## Calculated mean nearest-neighbour distance and effective electron mass for crystals of two elements

Calculated quantities: mean nearest-neighbour distance and effective electron mass. Set: 10 crystals of two elements. Method: revTPSS. Program: VASP 6.6.1. The column for mean atomic mass is derived from the composition alone.

\begin{tabular}{lrrrr}
\hline
crystal & structure & mean nearest-neighbour distance (Å) & mean atomic mass (u) & electron mass (mₑ) \\
\hline
Ag3P & ReO3 type & 2.3744 & 88.6 & 0.28 \\
PtS & P4\_2/mmc & 2.3186 & 113.6 & 1.12 \\
Sn3As4 & P-43m & 2.6553 & 93.7 & 0.19 \\
BaS & rock salt & 3.2113 & 84.7 & 0.43 \\
NaH & rock salt & 2.3931 & 12.0 & 0.48 \\
NaBr & rock salt & 2.9959 & 51.4 & 0.33 \\
NaI & rock salt & 3.2423 & 74.9 & 0.28 \\
WS3 & P4/ncc & 2.2159 & 70.0 & 0.67 \\
CuCl & zinc blende & 2.3209 & 49.5 & 0.22 \\
SnO2 & rutile & 2.0808 & 50.2 & 0.18 \\
\hline
\end{tabular}

Of all entries, PtS has the largest effective electron mass, 1.12 mₑ, and SnO2 the smallest, 0.18 mₑ. No clear relation between mean atomic mass and effective electron mass is seen in this table. Splitting the table into the 3 crystals that contain sulfur and the remainder gives mean effective electron masses of 0.74 mₑ and 0.28 mₑ, respectively.